For each of 6 crystals of space group C2 that contain oxygen, the table gives shear modulus, longitudinal speed of sound and lattice parameter c. Values are results of PET-OMAD-S calculations carried out with UPET 0.3.1.

```
crystal,shear modulus (GPa),longitudinal speed of sound (km/s),c (Å)
V2ZnCdO7,24,5.35,4.9272
YScSi2O7,61,7.75,4.6873
ScInCu2W4O16,50,5.07,4.9570
ScInSi2O7,65,7.66,4.7059
LaYNb2O8,51,5.86,5.1279
Pb3As2O8,22,2.94,7.4945
```

At the upper end of the longitudinal speed of sound range is YScSi2O7 with 7.75 km/s. At the lower end is Pb3As2O8 with 2.94 km/s. The longitudinal speed of sound and the shear modulus broadly rise together: a higher longitudinal speed of sound usually comes with a higher shear modulus.

A counterexample is V2ZnCdO7 against ScInCu2W4O16: its longitudinal speed of sound is higher (5.35 km/s against 5.07 km/s), but its shear modulus of 24 GPa is lower than the 50 GPa of ScInCu2W4O16. The 3 crystals that contain scandium have a mean longitudinal speed of sound of 6.83 km/s. For the others the mean is 4.72 km/s.